This data set lists the maximum shift of a host atom, defect formation energy and density of states near the Fermi level of 6 point defects in crystals that contain carbon, all calculated with PBE in the unnamed code.

| crystal | crystal structure | defect | max. shift of a host atom (Å) | defect formation energy (eV) | DOS within 0.4 eV of the Fermi level (states/eV per atom) |
|---|---|---|---|---|---|
| Si10SnC | Cm | Si vacancy (site 8 of 10), cell of 23 atoms | 0.781 | 2.52 | 0.174 |
| Ti3WC4 | R-3m | C interstitial, cell of 33 atoms | 0.479 | 4.60 | 0.296 |
| Si2GeC | Pmn2_1 | Ge-on-C antisite, cell of 32 atoms | 0.356 | 0.59 | 0.167 |
| LaB5C | P4mm | B vacancy (1-fold site), cell of 55 atoms | 0.164 | 0.89 | 0.189 |
| HfNb2VC4 | R3m | V vacancy, cell of 31 atoms | 0.085 | 5.43 | 0.342 |
| ZrTi2C3 | P-3m1 | Zr vacancy, cell of 23 atoms | 0.072 | 8.47 | 0.303 |

Of all entries, the Zr vacancy in ZrTi2C3 has the highest defect formation energy, at 8.47 eV, while the Ge-on-C antisite in Si2GeC has the lowest defect formation energy, at 0.59 eV. As a rule, though not without exceptions, the crystals whose density of states near the Fermi level is higher are also those whose defect formation energy is higher. One departure from this trend is the B vacancy in LaB5C: its density of states near the Fermi level of 0.189 states/eV per atom is higher than that of the Si vacancy in Si10SnC (0.174 states/eV per atom), yet its defect formation energy, 0.89 eV, is lower than the 2.52 eV of the Si vacancy in Si10SnC.

The energies listed for the defects assume that the defects are neutral and that atoms are exchanged with the pure elements.